### On the maximum atomic spin moment, Young's modulus and Debye temperature of crystals of the CsCl type

Each of the 8 crystals of the CsCl type in the table has been treated with PBEsol in Quantum ESPRESSO 7.5, and the maximum atomic spin moment, Young's modulus and Debye temperature given there are the results of these calculations.

| crystal | max. spin moment of an atom (μB) | Young's modulus (GPa) | elastic Debye temperature (K) |
|---|---|---|---|
| HfCu | 0.0 | 74 | 194.0 |
| ZrCu | 0.1 | 78 | 250.5 |
| AlFe | 0.7 | 279 | 632.0 |
| HfMn | 0.9 | 177 | 309.3 |
| VFe | 1.0 | 170 | 421.1 |
| FeCo | 2.8 | 272 | 519.5 |
| FeRh | 3.2 | 239 | 423.3 |
| MnRh | 3.4 | 244 | 432.7 |

Broadly speaking, Debye temperature and Young's modulus move together: the crystals whose Debye temperature is higher mostly show a higher Young's modulus. Counter to this trend, the Debye temperature of VFe (421.1 K) is higher than that of HfMn (309.3 K), and yet the Young's modulus of VFe (170 GPa) is lower than that of HfMn (177 GPa). Averaged over the 4 crystals that contain iron, the Debye temperature is 499.0 K, whereas the others average 296.6 K.